**Point defects in crystals that contain aluminium: calculated maximum shift of a host atom and outward shift of the neighbours**

Here we give the maximum shift of a host atom and outward shift of the neighbours for 8 point defects in crystals that contain aluminium. These are calculated values, obtained with GFN1-xTB in tblite.

```
crystal,crystal structure,defect,max. shift of a host atom (Å),mean outward shift of neighbours (Å)
Al3BAs4,R3m,"As vacancy (site 4 of 4), cell of 31 atoms",0.979,-0.568
AlGa2InAs4,R3m,"As vacancy (next to 4 Ga), cell of 31 atoms",0.861,-0.369
Al3Ga4As7,Cm,"Al vacancy (site 1 of 3), cell of 27 atoms",0.192,-0.140
GaAlAs2,R3m,"Al-on-Ga antisite, cell of 28 atoms",0.070,-0.068
Al5GaP6,Cm,"Ga-on-Al antisite (site 1 of 5), cell of 36 atoms",0.070,0.060
Al2GaAs3,I-4m2,"Al-on-Ga antisite, cell of 30 atoms",0.069,-0.068
Al2Ga3InAs4P2,P1,"P-on-As antisite (site 4 of 8), cell of 24 atoms",0.059,-0.043
Al3GaP4,P-43m,"P-on-Ga antisite, cell of 32 atoms",0.007,-0.006
```

The Ga-on-Al antisite in Al5GaP6 has the largest outward shift of the neighbours in the set, at 0.060 Å, while the smallest outward shift of the neighbours belongs to the As vacancy in Al3BAs4, at -0.568 Å. Where the outward shift of the neighbours is larger, the maximum shift of a host atom is usually smaller. Compare the Ga-on-Al antisite in Al5GaP6 and the P-on-As antisite in Al2Ga3InAs4P2. The outward shift of the neighbours of the Ga-on-Al antisite in Al5GaP6 (0.060 Å) is larger than that of the P-on-As antisite in Al2Ga3InAs4P2 (-0.043 Å), but the maximum shift of a host atom of the Ga-on-Al antisite in Al5GaP6 (0.070 Å) is larger than that of the P-on-As antisite in Al2Ga3InAs4P2 (0.059 Å). If we split the table into crystals that contain phosphorus and those that do not, the 3 in the first group have a mean outward shift of the neighbours of 0.004 Å and the rest a mean of -0.243 Å.